Data set of films that contain iron: work function, net spin moment per atom and density of states near the Fermi level

The table below gives work function, net spin moment per atom and density of states near the Fermi level for 14 films that contain iron, calculated with WC using GPAW. The crystal structures were relaxed beforehand with a different method, PBEsol.

| crystal | crystal structure | film | work function (eV) | net moment per atom (μB) | DOS within 0.2 eV of the Fermi level (states/eV per atom) |
|---|---|---|---|---|---|
| FeB4(010) | Pnnm | 7.9 Å | 5.832 | 0.05 | 0.333 |
| FeGe(001) | P2_13 | 11.5 Å | 4.481 | 0.64 | 0.976 |
| FeB(001) | Pnma | 5.9 Å | 4.821 | 0.85 | 0.602 |
| TiFeRu2(110) | – | 9 Å, Fe at the surface | 4.727 | 0.88 | 0.804 |
| FeRu2Sn(110) | Heusler | 8.7 Å | 4.665 | 0.90 | 1.038 |
| Fe2Si(001) | I4/mmm | 8.8 Å | 4.643 | 1.01 | 1.006 |
| FeCoB(010) | Ima2 | 5.0 Å | 3.454 | 1.03 | 0.902 |
| Fe3Ni5Ru2(110) | – | 9 Å, Ru at the surface | 4.968 | 1.27 | 1.353 |
| Fe2Co3W(010) | – | 12 Å, W at the surface | 4.947 | 1.39 | 1.210 |
| FeNi(110) | – | 9 Å, Fe at the surface | 4.700 | 1.67 | 0.859 |
| Fe5Co3Ru2(110) | – | 10 Å, Ru at the surface | 5.111 | 1.94 | 1.056 |
| Fe3Pt(111) | Cu3Au type | 6.4 Å | 4.941 | 2.18 | 1.284 |
| FeCo(100) | Cmmm | 6.9 Å | 3.475 | 2.25 | 1.077 |
| MnFe5(100) | C2/m | 3.4 Å | 4.102 | 2.41 | 1.406 |

As a rule, the density of states near the Fermi level is higher where the net spin moment per atom is larger. This is a tendency, not a strict law. FeNi(110) and FeRu2Sn(110) go against this tendency. FeNi(110) has the larger net spin moment per atom of the two (1.67 μB against 0.90 μB), yet its density of states near the Fermi level (0.859 states/eV per atom) is lower than that of FeRu2Sn(110) (1.038 states/eV per atom). On average, the net spin moment per atom is 0.64 μB for the 3 crystals that contain boron, and 1.50 μB for the rest.